### Effective hole mass and mean nearest-neighbour distance for sheets that contain sulfur

Below are the effective hole mass and mean nearest-neighbour distance of 11 sheets that contain sulfur, as calculated using r2SCAN in GPAW 26.7.0.

```
crystal,hole mass (mₑ),mean nearest-neighbour distance (Å)
Pb2SeS,0.17,2.72
ZrHf3Se6S2,0.21,2.62
HfSeS,0.23,2.59
TiSn2Se3S3,0.23,2.53
ZrHf3S8,0.27,2.55
ZrHfS4,0.28,2.55
PtSnSe3S,0.43,2.50
ScSbS3,0.50,2.60
WMoSe3S,0.51,2.47
SnS,0.90,2.55
MgSnS2,1.54,2.48
```

Broadly, mean nearest-neighbour distance and effective hole mass move in opposite directions: where the mean nearest-neighbour distance is larger, the effective hole mass is usually smaller. This does not hold for every pair. ScSbS3 has the larger mean nearest-neighbour distance (2.60 Å against 2.53 Å for TiSn2Se3S3), yet its effective hole mass is larger: 0.50 mₑ against 0.23 mₑ. The mean nearest-neighbour distance hardly differs between WMoSe3S and MgSnS2 (2.47 Å, 2.48 Å), whereas the effective hole mass does (0.51 mₑ, 1.54 mₑ).